Computed formation energies for crystals of space group P2/m

We calculated the formation energies of 13 crystals of space group P2/m with PBEsol, using VASP, and collected the results in the table. Unlike the other columns, the mean atomic mass comes from the chemical formula, not from the calculations.

```
crystal      mean atomic mass (u)  formation energy (eV/atom)
YSc4AlN6                     31.6                     -1.8228
ZrTiGe2O8                    34.4                     -2.5001
ScGaSeS2                     51.6                     -0.9732
Ge3SeS2                      60.2                     -0.2510
TiTa2VC4                     63.6                     -0.7028
TiTa2VSi4                    71.6                     -0.1815
Cd2Sn4Se3S3                  86.1                     -0.4452
Hf5NbN6                      89.1                     -1.8655
ZrHf3Se8                    104.9                     -1.1959
CrMoSb4                     105.8                      0.1339
TiTaNb2Re4                  144.9                     -0.2261
AuBiTe4                     152.7                     -0.0851
ZnAu7                       180.5                     -0.0564
```

The highest formation energy in the table belongs to CrMoSb4 (0.1339 eV/atom), the lowest to ZrTiGe2O8 (-2.5001 eV/atom). Crystals with a higher formation energy mostly have a higher mean atomic mass as well. Hf5NbN6 and Ge3SeS2 break the rule: Ge3SeS2 has a higher formation energy (-0.2510 eV/atom against -1.8655 eV/atom) and still a lower mean atomic mass (60.2 u against 89.1 u).